I ran PBEsol calculations in the unnamed code for 17 crystals that contain rhodium. The table gives their density of states near the Fermi level, maximum zone-centre phonon frequency without LO shift, volume per atom and minimum optical phonon frequency.

```
crystal    structure  DOS within 0.2 eV of the Fermi level (states/eV per atom)  max. phonon at Γ, no LO shift (cm⁻¹)  volume per atom (Å³)  min. optical phonon at Γ (cm⁻¹)
Ga3Rh     Cu3Au type                                                       0.55                                 193.0                14.624                             26.0
Ag3Rh          P-6m2                                                       0.70                                 202.8                15.768                             52.5
ThRh2       P6_3/mmc                                                       0.26                                 154.7                18.405                             63.4
PtRhMo2         P4mm                                                       0.64                                 270.2                14.771                             79.8
AuRhSn2        P-3m1                                                       0.43                                 210.5                20.307                             84.2
ThRh2Si2      I4/mmm                                                       0.51                                 415.1                16.716                            118.3
Ti3Co4Rh        R-3m                                                       0.72                                 337.0                12.275                            121.4
NbPtRh2       P4/mmm                                                       0.66                                 213.1                14.575                            123.3
RhRu3     Cu3Au type                                                       0.95                                 181.0                13.386                            127.3
Rh2Ru5          C2/m                                                       1.04                                 223.9                13.400                            137.9
VRh8          I4/mmm                                                       1.09                                 250.6                13.392                            142.8
Al2CoRh         C2/m                                                       0.77                                 384.2                12.894                            149.4
ZrRh3     Cu3Au type                                                       0.87                                 215.2                14.884                            157.2
NiRh2           Immm                                                       1.70                                 233.9                12.540                            160.0
CoRh         WC type                                                       1.19                                 279.7                12.301                            161.2
TiRh3     Cu3Au type                                                       0.87                                 225.2                13.714                            173.3
Rh3Si2         P-3m1                                                       0.24                                 370.1                13.662                            175.4
```

Density of states near the Fermi level and volume per atom mostly move in opposite directions. Where the density of states near the Fermi level is higher, the volume per atom is usually smaller. Against this, Ag3Rh has a higher density of states near the Fermi level than Rh3Si2 (0.70 states/eV per atom against 0.24 states/eV per atom). Its volume per atom, 15.768 Å³, is larger than that of Rh3Si2, 13.662 Å³.